# Formation energy and volume per atom across crystals of the Cu3Au type

What follows is a table of 12 crystals of the Cu3Au type. The formation energy and volume per atom in it were calculated at the LDA level with GPAW.

| crystal | formation energy (eV/atom) | volume per atom (Å³) |
|---|---|---|
| AgRh3 | 0.29 | 13.968 |
| ScIn3 | -0.42 | 21.104 |
| CaBi3 | -0.44 | 28.735 |
| ScNi3 | -0.45 | 11.708 |
| Ag3Sb | 0.04 | 17.884 |
| Au3Rh | 0.18 | 15.992 |
| Hg3Sb | 0.12 | 22.832 |
| SrBi3 | -0.51 | 30.038 |
| ZrNi3 | -0.49 | 12.211 |
| NbIr3 | -0.63 | 14.296 |
| AgPd3 | -0.02 | 14.562 |
| YGa3 | -0.61 | 18.040 |

If you compare the volume per atom column with the formation energy column, there is no clear pattern between them in this set. The volume per atom ranges from 11.708 Å³ for ScNi3 up to 30.038 Å³ for SrBi3. With a volume per atom of 17.884 Å³ for Ag3Sb and 18.040 Å³ for YGa3, the two are close in that respect, yet the formation energy is quite different (0.04 eV/atom versus -0.61 eV/atom).